### Calculated elastic constant C12, lattice parameter a, elastic constant C44 and minimum optical phonon frequency of crystals of space group P4mm that contain phosphorus

For 14 crystals of space group P4mm that contain phosphorus, the table gives the elastic constant C12, lattice parameter a, elastic constant C44 and minimum optical phonon frequency as calculated with PET-OMat-S in UPET 0.3.1.

```
crystal	C12 (GPa)	a (Å)	C44 (GPa)	min. optical phonon at Γ (cm⁻¹)
Ru4GeP	144	3.810	58.1	107.64
Ru4AsP	155	3.833	49.2	104.02
NbCrW2P2	132	3.177	98.2	100.82
Ru4SbP	121	3.902	31.3	91.56
Cr2Cu2AsP	79	3.497	42.9	90.87
Fe2Cu2AsP	130	3.464	37.2	89.65
Na2Re2AsP	56	4.002	27.3	76.76
Ba2Pd4Si3P	44	4.420	54.4	70.70
Co2Cu2AsP	156	3.441	13.3	62.43
Ru4BiP	124	3.887	32.0	61.19
Ba2Pd4Ge3P	37	4.463	43.8	59.19
Hf2Sn2PI	80	4.005	23.7	56.65
Ba2Pd4Sb3P	27	4.399	23.5	38.54
Ba2Pd4Bi3P	21	4.427	22.1	33.82
```

Of all entries, Ru4GeP has the highest minimum optical phonon frequency and Ba2Pd4Bi3P the lowest minimum optical phonon frequency, with 107.64 cm⁻¹ and 33.82 cm⁻¹. The crystals with a higher minimum optical phonon frequency mostly also have a higher elastic constant C44.

Against this tendency, Ru4SbP has a higher minimum optical phonon frequency than Ba2Pd4Si3P (91.56 cm⁻¹ and 70.70 cm⁻¹) and still a lower elastic constant C44 (31.3 GPa and 54.4 GPa). The minimum optical phonon frequency drops at each step along Ru4AsP 104.02 cm⁻¹, Ru4SbP 91.56 cm⁻¹, Ru4BiP 61.19 cm⁻¹, in which one element moves down its group.